For 13 crystals of space group F-43m, I ran MACE-MPA-0+D3(BJ) calculations in MACE and collected the elastic constant C11, Poisson's ratio, elastic constant C44 and shear modulus in the table below.

| crystal | C11 (GPa) | Poisson's ratio | C44 (GPa) | shear modulus (GPa) |
|---|---|---|---|---|
| ZnWO4 | 66.42 | 0.440 | 11 | 8 |
| HfMnIrGe | 200.71 | 0.423 | 78 | 31 |
| TiSiO4 | 127.77 | 0.387 | 36 | 26 |
| Al5AgSe8 | 89.53 | 0.372 | 36 | 21 |
| ZnIn4CdO8 | 182.53 | 0.342 | 62 | 49 |
| ZnGa4CdO8 | 210.53 | 0.337 | 89 | 60 |
| Sc4ZnCdO8 | 206.88 | 0.332 | 79 | 59 |
| TiMnIrGe | 283.62 | 0.319 | 120 | 87 |
| ZnAl4CdO8 | 245.61 | 0.319 | 114 | 77 |
| SrMgFeH6 | 135.67 | 0.315 | 18 | 28 |
| Mg4SiSnO8 | 254.48 | 0.282 | 100 | 85 |
| BaTaSbO6 | 359.63 | 0.239 | 94 | 110 |
| Mg4SiGeO8 | 286.79 | 0.235 | 116 | 106 |

There is a tendency for the shear modulus to be lower where the Poisson's ratio is higher. The trend breaks for ZnGa4CdO8 and SrMgFeH6. Although ZnGa4CdO8 has the higher Poisson's ratio of the two (0.337 and 0.315), its shear modulus is higher, at 60 GPa against 28 GPa.